## Table of lattice parameter a and band gap for crystals of space group Pmm2 that contain germanium

This table gives lattice parameter a and band gap for 7 crystals of space group Pmm2 that contain germanium. None of these values are measured. They come from PBEsol calculations carried out in CP2K.

```
crystal	a (Å)	band gap (eV)
Ti2PdPtSiGe	4.1563	0.887
Zr2PdPtSiGe	4.3074	0.873
Hf2PdPtSiGe	4.2825	0.795
TiTaSiGe	3.5349	0.000
TiWSiGe	3.0620	0.000
SiGeSn2	4.2810	0.000
Ge2SnPb	4.3375	0.000
```

Knowing the lattice parameter a of a crystal in this table tells you little about its band gap. Hf2PdPtSiGe and SiGeSn2 have nearly the same lattice parameter a (4.2825 Å and 4.2810 Å) but clearly different band gaps: 0.795 eV and 0.000 eV. Of the crystals in the table, 3 contain titanium. Their mean lattice parameter a is 3.5844 Å, while the others average 4.3021 Å.